# Computed shear modulus, mean nearest-neighbour distance and bulk modulus for a set of crystals of space group R3

The following table holds results for 10 crystals of space group R3, namely their shear modulus, mean nearest-neighbour distance and bulk modulus. These were computed with SevenNet-l3i5 in SevenNet 0.13.0. No calculation is involved in the mean atomic mass, which is obtained from the formula.

| crystal | shear modulus (GPa) | mean atomic mass (u) | mean nearest-neighbour distance (Å) | bulk modulus (GPa) |
|---|---|---|---|---|
| SrCa3Sc2Ru2O12 | 53 | 34.59 | 2.07 | 142 |
| Sc4AlGa3O12 | 80 | 30.40 | 1.99 | 185 |
| MgZnSi2O6 | 92 | 24.18 | 1.83 | 186 |
| Y3GaO6 | 56 | 43.24 | 2.12 | 139 |
| MnCoSn2O6 | 47 | 44.73 | 2.07 | 142 |
| Ba3MgZn2B3O9F3 | 30 | 38.12 | 1.77 | 78 |
| ScIn3O6 | 61 | 48.54 | 2.13 | 156 |
| LuAl4In3O12 | 91 | 40.97 | 1.95 | 164 |
| AlB6Sb7 | 47 | 67.44 | 2.33 | 75 |
| Pt4Bi7Sb | 14 | 197.08 | 2.78 | 87 |

The mean atomic mass mostly follows the mean nearest-neighbour distance, so that a larger mean nearest-neighbour distance tends to come with a higher mean atomic mass. LuAl4In3O12 and SrCa3Sc2Ru2O12 are one counterexample. The mean nearest-neighbour distance of SrCa3Sc2Ru2O12 (2.07 Å) is larger than that of LuAl4In3O12 (1.95 Å), but the mean atomic mass of SrCa3Sc2Ru2O12 (34.59 u) is lower than that of LuAl4In3O12 (40.97 u).